Using UPET with PET-OMat-S, we computed the change in volume per atom and distance to the site's neighbours of 10 point defects in crystals that contain oxygen. The results are listed in the table.

| crystal | crystal structure | defect | change in volume (%) | mean distance to neighbours (Å) |
|---|---|---|---|---|
| V3Al3C4O4 | Pm | 25% F | 0.82 | 2.0622 |
| Si2N2O | Cmc2_1 | Al-doped, cell of 30 atoms | 1.39 | 1.8229 |
| MgZnO2 | Cm | Sn-doped, cell of 24 atoms | 3.98 | 2.2605 |
| MgZn7O8 | Pm | H-doped, cell of 32 atoms | 0.15 | 2.0275 |
| Fe3PO7 | R3m | 7.14% F | 0.36 | 2.1072 |
| SiGe3O8 | C2/m | 11.1% Ga | 0.90 | 1.9719 |
| Sr2ZrTiO6 | I4/m | Nb-doped, cell of 40 atoms | -0.64 | 2.0315 |
| MgO | wurtzite | 6.25% N | 0.79 | 2.0570 |
| ZnWO4 | P2/c | Nb-doped, cell of 24 atoms | 0.52 | 2.0500 |
| Zr3TiO8 | P-43m | Nb-doped, cell of 48 atoms | 0.36 | 1.9132 |

Within this set of crystals, distance to the site's neighbours and change in volume per atom showed no clear connection. The distance to the site's neighbours ranged from 1.8229 Å for Al-doped Si2N2O to 2.2605 Å for Sn-doped MgZnO2. Averaged over the 3 crystals that contain magnesium, the distance to the site's neighbours was 2.1150 Å. For the other crystals it was 1.9941 Å.